A look at mean nearest-neighbour distance and basal-plane product of resistivity and mean free path in crystals of space group P4/mmm that contain molybdenum

Using the unnamed code and PBEsol, we calculated the mean nearest-neighbour distance and basal-plane product of resistivity and mean free path for 10 crystals of space group P4/mmm that contain molybdenum, and the table shows the results.

| crystal | mean nearest-neighbour distance (Å) | basal-plane product of resistivity and mean free path (×10⁻¹⁶ Ω m²) |
|---|---|---|
| CoMoSi4 | 2.39 | 16.57 |
| AlRh2Mo | 2.60 | 12.57 |
| NbMoSi4 | 2.63 | 17.03 |
| Al2Mo | 2.64 | 14.93 |
| Ti3Rh2Mo | 2.65 | 11.00 |
| TiMo5 | 2.70 | 7.97 |
| NbAlMo2 | 2.70 | 16.39 |
| Ti2AlMo | 2.71 | 10.47 |
| Ta2VMo3 | 2.71 | 6.43 |
| TaW2Mo | 2.75 | 9.97 |

There is a clear tendency here for a larger basal-plane product of resistivity and mean free path to come with a smaller mean nearest-neighbour distance. Compare NbAlMo2 with AlRh2Mo. NbAlMo2 has a larger basal-plane product of resistivity and mean free path, 16.39 ×10⁻¹⁶ Ω m² against 12.57 ×10⁻¹⁶ Ω m², and still its mean nearest-neighbour distance, at 2.70 Å, is larger than that of AlRh2Mo, at 2.60 Å. No crystal in the table exceeds the mean nearest-neighbour distance of TaW2Mo, at 2.75 Å, and none falls below that of CoMoSi4, at 2.39 Å.